### Density and band gap of crystals that contain oxygen

The numbers in this table are calculated, not measured: density and band gap for 10 crystals that contain oxygen, from PBE runs in CP2K 2026.2. Mean atomic mass comes straight from the formula, not from the calculations.

```json
[
  {"crystal": "Ba6Sr6Pb4S3O", "structure": "Fmm2", "mean atomic mass (u)": 115, "density (g/cm³)": 4.85, "band gap (eV)": 0.0},
  {"crystal": "TaNbO4", "structure": "Pmn2_1", "mean atomic mass (u)": 56, "density (g/cm³)": 7.77, "band gap (eV)": 0.0},
  {"crystal": "Ba2VSnO6", "structure": "P4/mmm", "mean atomic mass (u)": 54, "density (g/cm³)": 6.47, "band gap (eV)": 0.0},
  {"crystal": "LiCoO2", "structure": "P6_3mc", "mean atomic mass (u)": 24, "density (g/cm³)": 4.87, "band gap (eV)": 1.1},
  {"crystal": "TiSnO3", "structure": "cubic perovskite", "mean atomic mass (u)": 43, "density (g/cm³)": 5.76, "band gap (eV)": 1.1},
  {"crystal": "TaVAl2O8", "structure": "P2", "mean atomic mass (u)": 34, "density (g/cm³)": 5.82, "band gap (eV)": 1.7},
  {"crystal": "Ba3SrO4", "structure": "Pm-3m", "mean atomic mass (u)": 70, "density (g/cm³)": 5.46, "band gap (eV)": 2.2},
  {"crystal": "NaLaSn2O6", "structure": "C2/m", "mean atomic mass (u)": 50, "density (g/cm³)": 4.48, "band gap (eV)": 2.2},
  {"crystal": "ScBSO2", "structure": "Cc", "mean atomic mass (u)": 24, "density (g/cm³)": 3.14, "band gap (eV)": 3.0},
  {"crystal": "ScPO4", "structure": "I4_1/amd", "mean atomic mass (u)": 23, "density (g/cm³)": 3.58, "band gap (eV)": 4.4}
]
```

In most cases the crystal with the larger band gap has the lower density. Not every pair follows it. For TaVAl2O8 the band gap is 1.7 eV and for Ba6Sr6Pb4S3O it is 0.0 eV, but the density of TaVAl2O8 (5.82 g/cm³) is higher than that of Ba6Sr6Pb4S3O (4.85 g/cm³). With PBE, calculated band gaps usually come out smaller than the measured values.